Calculated band gap and electron affinity of films with (001) faces

For each of 11 films with (001) faces, the table records the band gap and electron affinity as calculated with r2SCAN+rVV10 in the unnamed code.

| crystal | crystal structure | film | band gap (eV) | electron affinity (eV) |
|---|---|---|---|---|
| ZnMoO4(001) | P2/c | 9.7 Å | 3.1 | 5.0 |
| TiO2(001) | I4_1/amd | 21.5 Å | 1.7 | 4.7 |
| CdO(001) | P4_2/mnm | 3.6 Å | 1.5 | 4.7 |
| MoPbO4(001) | I4_1/a | 12.0 Å | 2.8 | 4.4 |
| TaInO4(001) | P2/c | 10.3 Å | 3.3 | 3.7 |
| PbS(001) | rock salt | 18.1 Å | 1.4 | 3.2 |
| BaMoO4(001) | I4_1/a | 6.3 Å | 4.4 | 2.5 |
| SrGeF6(001) | Fm-3m | 12.6 Å | 6.8 | 2.4 |
| NaMgF3(001) | Pnma | 5.4 Å | 6.5 | 1.7 |
| MgO(001) | rock salt | 12.6 Å | 4.2 | 1.2 |
| BeO(001) | P4_2/mnm | 12.1 Å | 6.1 | 1.2 |

Crystals with a larger band gap tend to have a smaller electron affinity, although the relation is not strict. Compared with PbS(001), ZnMoO4(001) has the larger band gap (3.1 eV against 1.4 eV) and yet the larger electron affinity (5.0 eV against 3.2 eV). SrGeF6(001) and MgO(001) also depart from the tendency: SrGeF6(001) has the larger band gap (6.8 eV against 4.2 eV), yet its electron affinity of 2.4 eV is larger than the 1.2 eV of MgO(001).